**Calculated minimum direct gaps for crystals that contain lanthanum**

Below you'll find the minimum direct gaps of 12 crystals that contain lanthanum. Everything was calculated in SIESTA 5.4.2 at the PBEsol level. For the structures, we started from ones relaxed with LDA. The mean atomic mass is fixed by the formula alone and isn't an output of the calculations.

```
crystal    structure  mean atomic mass (u)  minimum direct gap (eV)
SrLa2HfO6     P2_1/c                 63.99                      4.6
CaLa2HfO6     P2_1/c                 59.24                      4.5
BaLa2HfO6     P2_1/c                 68.96                      3.8
LaYAl2O6       P-3m1                 37.78                      3.8
LaTaO4        P2_1/c                 63.98                      3.6
LaYSc2O6          Cm                 41.37                      3.4
LaYSc2O6       P-3m1                 41.37                      3.3
LaLu2YO6       P-3m1                 67.38                      3.2
La2ScAlO6     P4/mmm                 44.58                      2.9
La2HfPbO6     P2_1/c                 75.95                      2.7
LaNbO4         P-4m2                 49.30                      1.9
La2YScO6      P4/mmm                 50.77                      1.8
```

Of all the crystals listed, SrLa2HfO6 comes out with the largest minimum direct gap, 4.6 eV, while La2YScO6 has the smallest, 1.8 eV. As far as this table goes, mean atomic mass and minimum direct gap look unrelated. Keep in mind that some of these crystals exist only on paper, and calculations of this kind can't say whether every one of them can be made.